This table holds calculated values of the maximum atomic spin moment and maximum gap near the Fermi level for 17 point defects in crystals that contain zirconium. All calculations used HSE06 and were run in VASP 6.6.1. Before these calculations, the structures had been relaxed with PBEsol.

\begin{tabular}{lrrrr}
\hline
crystal & crystal structure & defect & max. spin moment of an atom (μB) & max. gap near the Fermi level (eV) \\
\hline
ZrO2 & P4\_2/nmc & 12.5\% Ta & 0.73 & 4.268 \\
ZrHfTiGeO8 & I-4 & H interstitial, cell of 25 atoms & 0.82 & 3.598 \\
Zr2HfTiO8 & Pm & H interstitial, cell of 25 atoms & 0.84 & 3.367 \\
ZrHfO4 & C2/m & Zr vacancy, cell of 35 atoms & 0.65 & 3.289 \\
ZrHfGe2O8 & I-4m2 & Sb-doped, cell of 36 atoms & 0.20 & 3.178 \\
ZrHf3O8 & P2/m & Hf vacancy (site 2 of 2), cell of 23 atoms & 0.68 & 2.941 \\
Sr2ZrTiO6 & I4/m & 16.7\% F & 0.83 & 2.785 \\
ZrTi2Pb3O9 & P4mm & Pb vacancy (site 3 of 3), cell of 29 atoms & 0.00 & 2.625 \\
ZrTiPb2O6 & I4mm & Br-doped, cell of 30 atoms & 0.65 & 2.619 \\
BaZrO3 & cubic perovskite & 8.33\% P & 0.33 & 2.142 \\
Cs2ZrI6 & Fm-3m & 25\% Ba & 0.59 & 2.134 \\
ZrHf2TiO8 & C2/m & Hf vacancy, cell of 35 atoms & 0.60 & 1.996 \\
ZrS2 & – & S vacancy, sheet, cell of 35 atoms & 0.00 & 1.791 \\
Zr3Si3N8 & R3 & N vacancy (next to 3 Si), cell of 27 atoms & 0.08 & 1.617 \\
BaZrS3 & Pnma & 4.17\% Cl & 0.17 & 1.137 \\
Zr3Se2S4 & – & Zr vacancy (site 2 of 2), sheet, cell of 26 atoms & 0.50 & 0.855 \\
ZrSiC2 & P3m1 & B-doped, cell of 48 atoms & 0.23 & 0.619 \\
\hline
\end{tabular}

As a rule, the maximum gap near the Fermi level tends to be larger where the maximum atomic spin moment is larger. Against the tendency, the maximum gap near the Fermi level of the Zr vacancy in Zr3Se2S4 is smaller than that of the Pb vacancy in ZrTi2Pb3O9 (0.855 eV against 2.625 eV), even though the Zr vacancy in Zr3Se2S4 has the larger maximum atomic spin moment (0.50 μB against 0.00 μB).